The following table collects the maximum shift of a host atom, defect formation energy and outward shift of the neighbours for 10 phosphorus vacancies. Every entry comes from a calculation with LDA in the unnamed plane-wave code.

| crystal | crystal structure | defect | max. shift of a host atom (Å) | defect formation energy (eV) | mean outward shift of neighbours (Å) |
|---|---|---|---|---|---|
| Co2P | I4/mmm | P vacancy, +1.5% biaxial strain in the (001) plane, cell of 23 atoms | 0.0 | 4.603 | −0.05 |
| LiFeP | P4/nmm | P vacancy, cell of 23 atoms | 0.1 | 4.684 | −0.11 |
| AlP | zinc blende | P vacancy, cell of 53 atoms | 0.2 | 3.010 | −0.16 |
| Ga4PN3 | P-43m | P vacancy, cell of 63 atoms | 0.2 | 1.558 | −0.20 |
| Mg4P2Se | P4/mmm | P vacancy, cell of 27 atoms | 0.2 | 0.280 | 0.20 |
| Ga5AsP2N2 | R3m | P vacancy (site 2 of 2), cell of 39 atoms | 0.3 | 2.531 | −0.19 |
| BaPtP | P2_13 | P vacancy, cell of 23 atoms | 0.3 | 3.157 | 0.35 |
| Ga2BP3 | Cc | P vacancy (site 3 of 3), cell of 35 atoms | 0.5 | 3.795 | 0.44 |
| Ga2AsP | R3m | P vacancy (site 1 of 2), cell of 31 atoms | 0.6 | 3.158 | −0.13 |
| Al2AsP | R3m | P vacancy, cell of 51 atoms | 0.6 | 4.214 | −0.22 |

Of all the crystals listed, the P vacancy in Ga2BP3 has the largest outward shift of the neighbours, 0.44 Å, while the P vacancy in Al2AsP has the smallest, −0.22 Å. Comparing outward shift of the neighbours with maximum shift of a host atom, we find no clear relation between the two in this table. Among the crystals, 3 contain arsenic. Their outward shift of the neighbours averages −0.18 Å, and that of the other crystals averages 0.07 Å.

Each defect is neutral, and any atom added or removed is exchanged with its pure element.